## Table of minimum direct gap and electron affinity for films with (110) faces

The table lists minimum direct gap and electron affinity for 6 films with (110) faces, all calculated at the optB88-vdW level with SIESTA. Relaxation of the structures was done separately, with r2SCAN, before the runs listed here.

| crystal | crystal structure | film | minimum direct gap (eV) | electron affinity (eV) |
|---|---|---|---|---|
| Rb2SiF6(110) | Fm-3m | 12.2 Å | 6.93 | 1.19 |
| SiGe(110) | zinc blende | 11.8 Å, H-capped | 1.12 | 3.48 |
| Ba2MgSO6(110) | Fm-3m | 8.2 Å | 1.14 | 3.63 |
| Al4CO4(110) | Cmc2_1 | 9.6 Å | 0.21 | 4.15 |
| ZnSnSb2(110) | I-42d | 4.4 Å | 0.82 | 4.29 |
| InSb(110) | zinc blende | 6.9 Å | 0.81 | 4.31 |

The minimum direct gap ranges from 0.21 eV for Al4CO4(110) to 6.93 eV for Rb2SiF6(110). Broadly, where the electron affinity is larger, the minimum direct gap is smaller. Ba2MgSO6(110) and SiGe(110) go against this: Ba2MgSO6(110) has the larger electron affinity (3.63 eV against 3.48 eV), yet its minimum direct gap is larger, 1.14 eV against 1.12 eV.